## Computed volume per atom and density for crystals of space group Pm

Here are the volume per atom and density of 7 crystals of space group Pm. None of these values is taken from experiment: each comes from my own PET-OMAD-S calculation in UPET 0.3.1.

| crystal | volume per atom (Å³) | density (g/cm³) |
|---|---|---|
| K2GeSnCl6 | 29.39 | 2.7 |
| Al5GaSb6 | 29.04 | 4.5 |
| Ca2In2SbAs | 28.52 | 4.9 |
| GaInSbP | 26.74 | 5.2 |
| GaInSbAs | 28.43 | 5.6 |
| Zr2TiPdSi4 | 16.02 | 5.8 |
| GaInSbN | 21.75 | 6.1 |

The volume per atom is largest for K2GeSnCl6, with 29.39 Å³, and smallest for Zr2TiPdSi4, with 16.02 Å³. In most cases, the crystal with the larger volume per atom has the lower density. I note an exception in GaInSbAs and GaInSbP: GaInSbAs has the larger volume per atom (28.43 Å³, against 26.74 Å³ for GaInSbP), while its density of 5.6 g/cm³ is higher than the 5.2 g/cm³ of GaInSbP. Heavier atoms make GaInSbAs the denser crystal, even with its larger volume per atom: the mean atomic mass is 95.3 u for GaInSbAs and 84.3 u for GaInSbP. Although K2GeSnCl6 and Al5GaSb6 have nearly equal volumes per atom, 29.39 Å³ and 29.04 Å³, their densities of 2.7 g/cm³ and 4.5 g/cm³ are clearly different.

A calculation of this type does not tell me whether a crystal can be made, and some of those listed exist only on paper.